I calculated the density, shear modulus and elastic constant C12 for 16 crystals that contain iodine with PET-OMat-S, using UPET, and list the results below. Unlike the other columns, the mean atomic mass is fixed by the formula.

\begin{tabular}{lrrrr}
\hline
crystal & mean atomic mass (u) & density (g/cm³) & shear modulus (GPa) & C12 (GPa) \\
\hline
CsPbI3 (cubic perovskite) & 144.16 & 4.6 & 6 & 5 \\
AgAuI2 (R3m) & 139.66 & 6.5 & 6 & 28 \\
CsSrI3 (cubic perovskite) & 120.25 & 3.7 & 5 & 4 \\
Rb2CdSnI6 (P4/m) & 116.35 & 4.3 & 6 & 15 \\
CsSnI2Cl (P4/mmm) & 108.17 & 4.0 & 8 & 6 \\
Ba2PI (R-3m) & 108.13 & 4.3 & 13 & 12 \\
KGeI3 (cubic perovskite) & 98.49 & 3.9 & 11 & 11 \\
BaZrPI (R3m) & 96.61 & 5.4 & 21 & 21 \\
CuI (zinc blende) & 95.22 & 5.7 & 12 & 36 \\
Hf2Si2PI (P4mm) & 95.17 & 8.1 & 51 & 51 \\
Ca2SnPI3 (P4/mmm) & 87.22 & 4.2 & 17 & 9 \\
K3BaSe2I (P4/mmm) & 77.07 & 2.9 & 8 & 10 \\
Co2PI (P-6m2) & 68.94 & 7.2 & 21 & 59 \\
Fe2PI (P-6m2) & 67.39 & 6.5 & 23 & 31 \\
Na4SrSe2I2 (P4/mmm) & 65.70 & 3.0 & 6 & 15 \\
Mg2AsI (P3m1) & 62.61 & 3.8 & 15 & 21 \\
\hline
\end{tabular}

Co2PI has the highest elastic constant C12 in the table, at 59 GPa, and CsSrI3 the lowest, at 4 GPa. On the whole, the elastic constant C12 rises with the density, though not for every pair.

The tendency does not hold for CsPbI3 and Na4SrSe2I2. Although CsPbI3 has the higher density, 4.6 g/cm³ compared with 3.0 g/cm³, its elastic constant C12 of 5 GPa is lower than the 15 GPa of Na4SrSe2I2. Another case I noted: the density of Ba2PI is higher than that of Mg2AsI (4.3 g/cm³ and 3.8 g/cm³), while its elastic constant C12, at 12 GPa, is lower than the 21 GPa I obtained for Mg2AsI. Taking only the 3 crystals that contain caesium, the mean elastic constant C12 is 5 GPa, compared with 25 GPa for all other entries.